### Results for crystals of space group Pm that contain sulfur: band gaps

In this round I calculated band gaps for 7 crystals of space group Pm that contain sulfur using VASP with vdW-DF-cx, and I list the values here. For the structures I used geometries previously relaxed with PBE+D3(BJ). The mean atomic mass column is taken from the formulas and not from any of the runs.

| crystal | mean atomic mass (u) | band gap (eV) |
|---|---|---|
| LuVS6 | 52.3 | 0.0 |
| Pt4Se7S | 113.8 | 0.0 |
| PtSnSe2S2 | 89.3 | 0.2 |
| GeSnSe2S2 | 68.9 | 0.2 |
| InBi2SbTe4S2 | 122.9 | 0.3 |
| ZrTiSeS5 | 47.3 | 0.5 |
| WMoSe2S2 | 83.6 | 0.8 |

I looked for a trend between band gap and mean atomic mass but found none that is clear in these data.